We calculate the formation energy and minimum direct gap of 13 crystals that contain antimony with PBEsol, using Quantum ESPRESSO, and collect the results in the table below. The mean atomic mass is fixed by the formula and needs no calculation.

```
crystal       structure  formation energy (eV/atom)  mean atomic mass (u)  minimum direct gap (eV)
Li2NbSbO6          Amm2                       -1.94                 32.45                    1.593
LiSbBr2F2        Pmn2_1                       -1.77                 54.42                    2.917
Rb3SbBr6          Fm-3m                       -1.39                 85.76                    2.767
Rb2CuSbCl6        P-3m1                       -1.25                 56.89                    1.813
K2BiSbS4           C2/m                       -0.78                 67.15                    1.449
Ga7SbAs2P4           Cm                       -0.32                 63.11                    0.703
Al2Ga2SbAs3         R3m                       -0.29                 67.49                    0.294
KZnSb            P6_3mc                       -0.27                 75.41                    0.315
AlGa3SbAs3           Cm                       -0.27                 72.83                    0.304
Al2Ga3Sb3As2         Cm                       -0.20                 77.83                    0.309
Al2Ga3Sb4As        Imm2                       -0.15                 82.51                    0.261
Al2GaSb3             Cc                       -0.12                 81.49                    0.894
Al3Ga4Sb7           R3m                       -0.12                 86.58                    0.322
```

Of all crystals listed, LiSbBr2F2 shows the largest minimum direct gap, at 2.917 eV, while Al2Ga3Sb4As shows the smallest, at 0.261 eV. The data show a broad trend in which the formation energy is lower where the minimum direct gap is larger.

Compared with Al2Ga2SbAs3, Al2GaSb3 has a larger minimum direct gap (0.894 eV against 0.294 eV) but a higher formation energy (-0.12 eV/atom against -0.29 eV/atom), contrary to the trend. The comparison of Al3Ga4Sb7 with AlGa3SbAs3 yields another exception. Here Al3Ga4Sb7 shows the larger minimum direct gap, 0.322 eV against 0.304 eV, and nonetheless its formation energy is higher, -0.12 eV/atom against -0.27 eV/atom. For the 7 crystals that contain gallium, we find a mean minimum direct gap of 0.441 eV. The remaining crystals average 1.809 eV.